## Computed Fermi velocity and basal-plane phonon-limited resistivity at 300 K across crystals of three elements

The following table gives Fermi velocity and basal-plane phonon-limited resistivity at 300 K for each of 11 crystals of three elements, as calculated at the PBEsol level in the unnamed code.

```
crystal  structure  mean Fermi velocity (×10⁵ m/s)  basal-plane phonon-limited resistivity at 300 K (μΩ cm)
TiAlIr        I4mm                           2.374                                                     55.2
WMoC2        P-3m1                           3.608                                                     24.5
HfNbSi        P3m1                           4.456                                                     24.3
TiTaC2         R3m                           5.013                                                     22.1
CuAgSb2      P-3m1                           7.690                                                     14.5
Hf2AlC        R-3m                           5.455                                                     11.9
PtRhRu2     I4/mmm                           4.952                                                      8.0
Ti2SiN         R3m                           5.333                                                      7.8
In2CuAu      P-3m1                           9.931                                                      7.3
Al2PtRu     P4/mmm                           7.754                                                      3.0
CoPtO2        R-3m                           6.324                                                      2.6
```

Of all entries, TiAlIr shows the lowest Fermi velocity, 2.374 ×10⁵ m/s, and In2CuAu the highest, 9.931 ×10⁵ m/s. When the crystals are compared pairwise, the one with the higher Fermi velocity mostly has the lower basal-plane phonon-limited resistivity at 300 K.

An exception is found in CuAgSb2 and Ti2SiN. The Fermi velocity is 7.690 ×10⁵ m/s for CuAgSb2 and 5.333 ×10⁵ m/s for Ti2SiN, so CuAgSb2 has the higher Fermi velocity, while its basal-plane phonon-limited resistivity at 300 K, 14.5 μΩ cm, is higher than that of Ti2SiN, 7.8 μΩ cm. A further exception appears for In2CuAu and CoPtO2. Here In2CuAu has a higher Fermi velocity, 9.931 ×10⁵ m/s compared with 6.324 ×10⁵ m/s, but a basal-plane phonon-limited resistivity at 300 K that is higher, 7.3 μΩ cm compared with 2.6 μΩ cm. Averaged over the 3 crystals that contain titanium, the Fermi velocity is 4.240 ×10⁵ m/s. For the remaining crystals the average is 6.271 ×10⁵ m/s.